**Young's modulus and density of crystals of three elements**

We tabulate the Young's modulus and density for 7 crystals of three elements. Every entry was calculated. The method is PET-OMAD-S+D3(BJ), and the program is UPET.

```
crystal          Young's modulus (GPa)  density (g/cm³)
Ga3AlN4 (P3m1)                     263              5.5
B4As3N (P-43m)                     321              5.2
Sr4Se3S (Pm-3m)                     75              4.6
Zn6SeS5 (P-4m2)                     85              4.6
AlIn3P4 (Pmm2)                      84              4.4
Al2SbAs (F-43m)                     80              4.1
Mg3Cd5S8 (Pm)                       43              4.0
```

The Young's modulus mostly grows with the density. A few crystals may break this pattern. Compare Sr4Se3S with AlIn3P4. The density is higher for Sr4Se3S, at 4.6 g/cm³ against 4.4 g/cm³. The Young's modulus of Sr4Se3S, 75 GPa, is nevertheless lower than that of AlIn3P4, 84 GPa. Ga3AlN4 has the highest density in the table, at 5.5 g/cm³. Mg3Cd5S8 has the lowest, at 4.0 g/cm³.